## Selenium vacancies: defect formation energy and maximum gap near the Fermi level

The following table contains calculated values of defect formation energy and maximum gap near the Fermi level for 7 selenium vacancies. The calculations were carried out in VASP 6.6.1 with PBEsol.

```
crystal       crystal structure                                                       defect  defect formation energy (eV)  max. gap near the Fermi level (eV)
GeSnSeS                     R3m                                 Se vacancy, cell of 27 atoms                          2.15                                 0.2
GeSeS                         –                          Se vacancy, sheet, cell of 35 atoms                          0.03                                 0.2
Zn3Cd3Te4Se2               P3m1         Se vacancy (next to 3 Cd and 1 Zn), cell of 35 atoms                          2.78                                 0.4
InBiSe3                       –  Se vacancy (next to 3 Bi and 3 In), sheet, cell of 34 atoms                          1.75                                 0.7
ZnSe2                      Pa-3                                 Se vacancy, cell of 23 atoms                          0.39                                 0.7
GaCd2AgSe4               Pmn2_1                   Se vacancy (site 2 of 3), cell of 31 atoms                          2.38                                 0.9
Zn2Cd2SeS3                 P3m1                  Se vacancy (next to 4 Cd), cell of 47 atoms                          1.71                                 1.1
```

A clear link between defect formation energy and maximum gap near the Fermi level is not apparent in this set of crystals. When the mean maximum gap near the Fermi level is taken separately, 0.8 eV is obtained for the 3 crystals that contain cadmium and 0.4 eV for the others.